### Table of band gap and formation energy for crystals that contain scandium

Below are the band gap and formation energy of 18 crystals that contain scandium. All values were calculated with PBE using Quantum ESPRESSO.

| crystal | band gap (eV) | formation energy (eV/atom) |
|---|---|---|
| Lu2ScAlO6 (R3) | 4.77 | −3.3948 |
| Cs2NaScF6 (P4/mmm) | 4.99 | −3.2663 |
| LaYSc2O6 (P4/mmm) | 2.59 | −3.1986 |
| Sc2TaNbO8 (I-4) | 3.40 | −3.0805 |
| CsScSO (Pmm2) | 1.36 | −1.9862 |
| Sc3ZrN4 (Pm-3m) | 0.00 | −1.9353 |
| YSc4N5 (R-3m) | 0.00 | −1.8511 |
| BaSc2ZrS4 (C2/m) | 0.00 | −1.7416 |
| YSc6AlN8 (Fm-3m) | 0.16 | −1.7404 |
| YSc2GaN4 (I-4m2) | 0.69 | −1.2652 |
| Sc2AlInN4 (I-4m2) | 1.45 | −1.0422 |
| Sc2AlIn2N5 (I4mm) | 0.23 | −0.7826 |
| ScInN2 (P-4m2) | 1.22 | −0.7559 |
| ScAl4Ga2InN8 (I4mm) | 0.25 | −0.6776 |
| Sc5Ru3 (P6_3/mcm) | 0.00 | −0.4303 |
| Mg3ScAg4 (Im-3m) | 0.00 | −0.2167 |
| ScGa2B3P6 (P3m1) | 0.00 | −0.2009 |
| ScZrTaV (Pmm2) | 0.00 | 0.2635 |

As a rule, a higher formation energy goes with a smaller band gap in this table, though not in every case. One exception is ScInN2: its formation energy is higher than that of Sc3ZrN4 (−0.7559 eV/atom against −1.9353 eV/atom), yet its band gap is larger (1.22 eV against 0.00 eV).

Another such case involves ScAl4Ga2InN8 and YSc4N5. Although the formation energy of ScAl4Ga2InN8 (−0.6776 eV/atom) is higher than that of YSc4N5 (−1.8511 eV/atom), the band gap of ScAl4Ga2InN8 is larger, at 0.25 eV compared with 0.00 eV. The highest formation energy in the table belongs to ScZrTaV (0.2635 eV/atom), the lowest to Lu2ScAlO6 (−3.3948 eV/atom). Averaged over the 4 crystals that contain oxygen, the formation energy is −2.9150 eV/atom. For the rest it is −1.1173 eV/atom.